The table lists the volume per atom and maximum atomic spin moment of 13 crystals of space group C2/m, as calculated with PBE+U in VASP.

| crystal | volume per atom (Å³) | max. spin moment of an atom (μB) |
|---|---|---|
| Eu2Cd2As3 | 26.43 | 6.74 |
| MnZn3P2O9 | 11.86 | 4.66 |
| LiV3Mn2O8 | 11.29 | 4.55 |
| Sr2FeSbO6 | 12.88 | 4.29 |
| NaTi2FeF11 | 13.42 | 3.79 |
| K4FeO3 | 22.49 | 3.69 |
| Na2Co3PdO6 | 14.53 | 2.65 |
| Na2Ni2Sb2O7 | 17.86 | 2.05 |
| V2NiAg2F14 | 13.55 | 1.85 |
| NaLi3Ni4O8 | 8.98 | 1.75 |
| KLaNiO3 | 15.87 | 1.62 |
| MgV2F10 | 14.42 | 0.98 |
| KV2MoO8 | 17.34 | 0.88 |

The largest maximum atomic spin moment in the table belongs to Eu2Cd2As3, at 6.74 μB, and the smallest to KV2MoO8, at 0.88 μB. The maximum atomic spin moment and the volume per atom show no clear relation in this table.